### Calculated values: effective electron mass and band gap of single layers that contain selenium

The table below lists effective electron mass and band gap for 7 single layers that contain selenium, calculated with revTPSS in VASP. Geometries come from an earlier relaxation with PBEsol.

```
crystal,electron mass (mₑ),band gap (eV)
AlGa2In3Se6,0.19,2.1
As2Se3,0.95,1.6
AlInSe2,0.60,2.1
As4SeS5,0.79,2.0
GaSe,0.16,2.3
As4Se3S3,0.89,1.8
As2Se2S,0.83,1.7
```

In most cases, the crystal with the larger effective electron mass has the smaller band gap. As4Se3S3 and As2Se2S do not fit the tendency. The effective electron mass of As4Se3S3 is larger (0.89 mₑ against 0.83 mₑ), while its band gap is larger (1.8 eV against 1.7 eV). The largest effective electron mass in the table belongs to As2Se3 (0.95 mₑ), the smallest to GaSe (0.16 mₑ). Mean effective electron mass: 0.86 mₑ for the 4 crystals that contain arsenic, 0.32 mₑ for the remaining ones.